Below are 9 crystals of space group Pmm2 with their shear modulus, minimum optical phonon frequency and volume per atom, each calculated with MACE-MPA-0 using MACE.

| crystal | shear modulus (GPa) | min. optical phonon at Γ (cm⁻¹) | volume per atom (Å³) |
|---|---|---|---|
| SrCaZr2O6 | 45.16 | 81 | 14.897 |
| SrCaPI | 6.91 | 50 | 43.135 |
| Ti2Al3Ni | 66.33 | 87 | 14.944 |
| CsYSO | 7.46 | 48 | 30.806 |
| Ge7Pb | 29.29 | 35 | 25.423 |
| Al5NiAg2 | 27.68 | 54 | 15.574 |
| Ta3Nb3In2 | 48.17 | 32 | 18.781 |
| Ga4BiSb3 | 22.75 | 44 | 30.532 |
| AlAg6Pb | 16.66 | 38 | 18.994 |

Of all entries, Ti2Al3Ni has the highest shear modulus (66.33 GPa) and SrCaPI the lowest shear modulus (6.91 GPa). Crystals with a higher shear modulus tend to have a smaller volume per atom, though not in every case. Compared with SrCaZr2O6, Ti2Al3Ni has a higher shear modulus (66.33 GPa against 45.16 GPa) and still a volume per atom that is larger (14.944 Å³ against 14.897 Å³).